Computed densities of states near the Fermi level across crystals that contain magnesium

So far, 9 crystals that contain magnesium have been calculated with rSCAN in VASP 6.6.1, and their densities of states near the Fermi level are listed in the table. The crystal structures used here had been relaxed beforehand with PBE. Unlike the other columns, the mean atomic mass comes from the formula and not from the calculations.

| crystal | structure | DOS within 0.2 eV of the Fermi level (states/eV per atom) | mean atomic mass (u) |
|---|---|---|---|
| MgAu4Sn | F-43m | 0.287 | 155 |
| MgHfOs2C4 | P4mm | 0.482 | 79 |
| Y2MgGe2 | P4/mbm | 0.242 | 69 |
| MgNbOs2C4 | P4mm | 0.293 | 68 |
| MgTiOs2C4 | P4mm | 0.438 | 63 |
| Mg2Sn3O5 | R3m | 0.187 | 48 |
| Mg2Cu3O5 | R3m | 0.722 | 32 |
| Li3Mg5 | P3m1 | 0.385 | 18 |
| Mg3B5C | Amm2 | 0.141 | 15 |

No clear connection between mean atomic mass and density of states near the Fermi level appears in these results. The highest density of states near the Fermi level in the table belongs to Mg2Cu3O5, at 0.722 states/eV per atom, and the lowest to Mg3B5C, at 0.141 states/eV per atom.